Crystals that contain iodine: calculated volume per atom, band gap, maximum zone-centre phonon frequency without LO shift and minimum optical phonon frequency

Below we give the volume per atom, band gap, maximum zone-centre phonon frequency without LO shift and minimum optical phonon frequency for 8 crystals that contain iodine, as calculated with PBE in SIESTA 5.4.2.

```json
[
  {"crystal": "TlIO4 (F-43m)", "volume per atom (Å³)": 24.7, "band gap (eV)": 1.948, "max. phonon at Γ, no LO shift (cm⁻¹)": 741, "min. optical phonon at Γ (cm⁻¹)": -108},
  {"crystal": "LuCuIN (P3m1)", "volume per atom (Å³)": 20.5, "band gap (eV)": 1.331, "max. phonon at Γ, no LO shift (cm⁻¹)": 555, "min. optical phonon at Γ (cm⁻¹)": 44},
  {"crystal": "La2Co2I (P-6m2)", "volume per atom (Å³)": 25.7, "band gap (eV)": 0.000, "max. phonon at Γ, no LO shift (cm⁻¹)": 258, "min. optical phonon at Γ (cm⁻¹)": 48},
  {"crystal": "BaSrPI (R3m)", "volume per atom (Å³)": 38.1, "band gap (eV)": 1.814, "max. phonon at Γ, no LO shift (cm⁻¹)": 215, "min. optical phonon at Γ (cm⁻¹)": 53},
  {"crystal": "Rb5ICl4 (P4/mmm)", "volume per atom (Å³)": 38.9, "band gap (eV)": 4.036, "max. phonon at Γ, no LO shift (cm⁻¹)": 164, "min. optical phonon at Γ (cm⁻¹)": -38},
  {"crystal": "Cs5ICl4 (P4/mmm)", "volume per atom (Å³)": 44.6, "band gap (eV)": 4.271, "max. phonon at Γ, no LO shift (cm⁻¹)": 149, "min. optical phonon at Γ (cm⁻¹)": -30},
  {"crystal": "BaSrAsI (R3m)", "volume per atom (Å³)": 39.6, "band gap (eV)": 1.821, "max. phonon at Γ, no LO shift (cm⁻¹)": 145, "min. optical phonon at Γ (cm⁻¹)": 51},
  {"crystal": "KTlI2 (P-3m1)", "volume per atom (Å³)": 44.4, "band gap (eV)": 3.065, "max. phonon at Γ, no LO shift (cm⁻¹)": 115, "min. optical phonon at Γ (cm⁻¹)": 38}
]
```

With 44.6 Å³, Cs5ICl4 reaches the largest volume per atom of the set. LuCuIN marks the other end with 20.5 Å³. A higher maximum zone-centre phonon frequency without LO shift mostly goes with a smaller volume per atom in this set. Compared with LuCuIN, TlIO4 has a higher maximum zone-centre phonon frequency without LO shift (741 cm⁻¹ against 555 cm⁻¹), yet a larger volume per atom (24.7 Å³ against 20.5 Å³), contrary to the trend.

Measured volumes are usually slightly smaller than those from PBE, and measured densities accordingly slightly higher. Where the table gives a negative phonon frequency, the frequency is imaginary, and the structure is not stable in this form.